**Calculated net spin moment per atom, work function, density of states near the Fermi level and surface energy of films with (010) faces**

For each of 6 films with (010) faces, the table records the net spin moment per atom, work function, density of states near the Fermi level and surface energy as calculated with PBE in Quantum ESPRESSO.

```
crystal       crystal structure    film  net moment per atom (μB)  work function (eV)  DOS within 0.2 eV of the Fermi level (states/eV per atom)  surface energy (J/m²)
FeCoB2(010)              Pmc2_1  11.8 Å                      0.44               4.596                                                      0.710                    3.0
ScMnAu4(010)               C2/m   7.2 Å                      0.71               4.037                                                      0.552                    1.3
MnIrSi(010)                Pnma   7.7 Å                      1.24               4.739                                                      0.592                    2.2
Co4Pd(010)                 Immm   7.1 Å                      1.51               4.609                                                      1.223                    2.2
CrFeTe2(010)               Imm2   5.7 Å                      1.75               4.639                                                      0.680                    0.7
FeCo(010)                P2_1/m   6.0 Å                      2.31               4.814                                                      0.927                    2.3
```

Of the crystals listed, FeCo(010) has the largest work function, at 4.814 eV, and ScMnAu4(010) the smallest, at 4.037 eV. There is a general tendency for the work function to be larger in crystals with a larger net spin moment per atom. One exception is ScMnAu4(010): its net spin moment per atom of 0.71 μB is larger than the 0.44 μB of FeCoB2(010), but its work function, 4.037 eV, is smaller than that of FeCoB2(010), 4.596 eV.